Computed mean nearest-neighbour distance, formation energy, band gap and lattice parameter c for a set of crystals of space group I-4 that contain tellurium

For 10 crystals of space group I-4 that contain tellurium, the mean nearest-neighbour distance, formation energy, band gap and lattice parameter c were calculated with AM05, using SIESTA 5.4.2. The results are given in the table below.

| crystal | mean nearest-neighbour distance (Å) | formation energy (eV/atom) | band gap (eV) | c (Å) |
|---|---|---|---|---|
| Al2InAgTe4 | 2.736 | -0.1847 | 0.0 | 9.10 |
| CaIn2Te4 | 2.861 | -0.6015 | 1.3 | 9.22 |
| NaAl2AgTe4 | 2.705 | -0.4291 | 1.6 | 11.74 |
| NaGa2AgTe4 | 2.714 | -0.3689 | 0.7 | 11.90 |
| GaCuBTe4 | 2.389 | 0.0458 | 0.0 | 11.96 |
| LiAl2AgTe4 | 2.672 | -0.4585 | 1.9 | 11.99 |
| Al2CuAgTe4 | 2.634 | -0.2261 | 1.2 | 12.14 |
| ZnIn2Te4 | 2.707 | -0.3158 | 0.9 | 12.36 |
| In2CdTe4 | 2.823 | -0.3279 | 0.9 | 12.50 |
| MgIn2Te4 | 2.822 | -0.4511 | 1.2 | 12.52 |

The band gap and the formation energy mostly move in opposite directions. A crystal with a larger band gap usually has a lower formation energy. Comparing Al2CuAgTe4 with NaGa2AgTe4 shows an exception. The band gap of Al2CuAgTe4 is larger (1.2 eV against 0.7 eV), while its formation energy is higher (-0.2261 eV/atom against -0.3689 eV/atom). The highest formation energy in the table belongs to GaCuBTe4 (0.0458 eV/atom), and the lowest belongs to CaIn2Te4 (-0.6015 eV/atom).